# Results for films with (110) faces: surface energy and mean nearest-neighbour distance

Using UPET at the PET-OMat-S level, I obtained the surface energy and mean nearest-neighbour distance of 14 films with (110) faces, as listed below.

| crystal | crystal structure | film | surface energy (J/m²) | mean nearest-neighbour distance (Å) |
|---|---|---|---|---|
| GaP(110) | zinc blende | 5.8 Å | 0.8 | 2.3591 |
| GaInPt(110) | half-Heusler | 8.7 Å | 0.7 | 2.6344 |
| Co(110) | fcc | 4.9 Å | 2.5 | 2.3882 |
| VCoSi(110) | half-Heusler | 11.4 Å | 2.5 | 2.2986 |
| Fe3CoNiPt(110) | P4mm | 5.6 Å | 2.2 | 2.4500 |
| CdCoIrSi(110) | P4mm | 6.0 Å | 1.5 | 2.4885 |
| TaC(110) | zinc blende | 11.8 Å | 2.0 | 2.0564 |
| BeS(110) | zinc blende | 5.2 Å | 0.7 | 2.0470 |
| CoSi(110) | CsCl type | 9.7 Å | 0.8 | 2.3496 |
| Si(110) | I4_1/amd | 16.9 Å | 1.1 | 2.4641 |
| GaAlAs2(110) | P4/mmm | 13.4 Å | 0.3 | 2.5882 |
| MnPtSb(110) | half-Heusler | 10.9 Å | 1.0 | 2.6370 |
| InN(110) | rock salt | 6.6 Å | 1.3 | 2.2271 |
| Ru2Mo(110) | C2/m | 5.2 Å | 2.8 | 2.5316 |

I find the largest mean nearest-neighbour distance for MnPtSb(110) (2.6370 Å) and the smallest for BeS(110) (2.0470 Å). No clear tendency links the surface energy to the mean nearest-neighbour distance among these crystals.